# Cadmium-doped crystals: maximum gap near the Fermi level, distance to the site's neighbours and substitution energy

The table lists the maximum gap near the Fermi level, distance to the site's neighbours and substitution energy of 12 cadmium-doped crystals, calculated with r2SCAN+rVV10 in the unnamed plane-wave code.

| crystal | crystal structure | defect | max. gap near the Fermi level (eV) | mean distance to neighbours (Å) | substitution energy (eV) |
|---|---|---|---|---|---|
| In2Si2O7 | Fd-3m | Cd-doped, cell of 44 atoms | 2.7 | 2.113 | 2.70 |
| GaN | zinc blende | Cd-doped, cell of 32 atoms | 1.9 | 2.169 | 3.96 |
| PbTiO3 | P4mm | Cd-doped, cell of 40 atoms | 2.3 | 2.198 | 9.47 |
| ZnO | rock salt | Cd-doped, cell of 32 atoms | 1.2 | 2.248 | 1.07 |
| Ga6P5N | Cm | Cd-doped, cell of 36 atoms | 0.4 | 2.323 | 1.07 |
| Li2O | Pnma | Cd-doped, cell of 48 atoms | 3.2 | 2.340 | 5.01 |
| CuInS2 | P-4m2 | Cd-doped, cell of 32 atoms | 0.5 | 2.514 | 0.38 |
| ZnCu2GeS4 | I-42m | Cd-doped, cell of 40 atoms | 0.8 | 2.515 | 0.40 |
| SnS2 | P6_3mc | Cd-doped, cell of 54 atoms | 1.1 | 2.619 | 2.19 |
| Ge2Sb4Te7Se | Cm | Cd-doped, cell of 28 atoms | 0.3 | 3.005 | -0.55 |
| GeSb4Te6S | P-3m1 | Cd-doped, cell of 48 atoms | 0.5 | 3.038 | -0.39 |
| GeSb4Te7 | P-3m1 | Cd-doped, cell of 48 atoms | 0.5 | 3.048 | -0.47 |

With some exceptions, the crystals with larger maximum gaps near the Fermi level are also those with higher substitution energies. Cd-doped CuInS2 and Cd-doped Ga6P5N run against this tendency. Although the maximum gap near the Fermi level of Cd-doped CuInS2 is larger, 0.5 eV as against 0.4 eV, its substitution energy (0.38 eV) is lower than that of Cd-doped Ga6P5N (1.07 eV). Cd-doped PbTiO3 has the highest substitution energy in the table (9.47 eV). The lowest substitution energy is found for Cd-doped Ge2Sb4Te7Se (-0.55 eV). All defects considered are neutral. Their energies are given for atoms exchanged with the pure elements.